Computed effective electron mass, effective hole mass and volume per atom in crystals of space group R3m

The table below lists the effective electron mass, effective hole mass and volume per atom of 13 crystals of space group R3m, which I calculated with r2SCAN+D3(BJ) in GPAW 26.7.0. One column differs from the others: the mean atomic mass is given by the formula, not by the calculations.

```
crystal   electron mass (mₑ)  mean atomic mass (u)  hole mass (mₑ)  volume per atom (Å³)
MoTeS                  0.625                 85.20             0.9                20.981
WS2                    0.562                 82.65             0.6                17.927
Al2SeS                 0.500                 41.25             0.6                23.307
CdPbTe2                0.291                143.70             0.4                37.891
GaInS2                 0.198                 62.17             0.4                23.737
Ga2SeS                 0.402                 62.62             0.4                23.033
Al2AsP                 0.317                 39.96             0.3                21.452
HgSnSe2                0.309                119.31             0.3                30.060
Ga2CS                  0.329                 45.88             0.3                16.090
GaTe                   0.257                 98.66             0.2                30.205
GaInTeSe               0.119                 97.78             0.2                29.829
AlBSbAs                0.329                 58.62             0.2                20.442
InSe                   0.116                 96.90             0.2                29.305
```

- On the whole, crystals with a larger volume per atom also have a higher mean atomic mass, though the rule is not strict.
- I would point to Al2SeS and WS2 as a case that goes against this. Although Al2SeS has the larger volume per atom (23.307 Å³, compared with 17.927 Å³), its mean atomic mass (41.25 u) is lower than that of WS2 (82.65 u).
- The volume per atom ranges from 16.090 Å³ for Ga2CS up to 37.891 Å³ for CdPbTe2.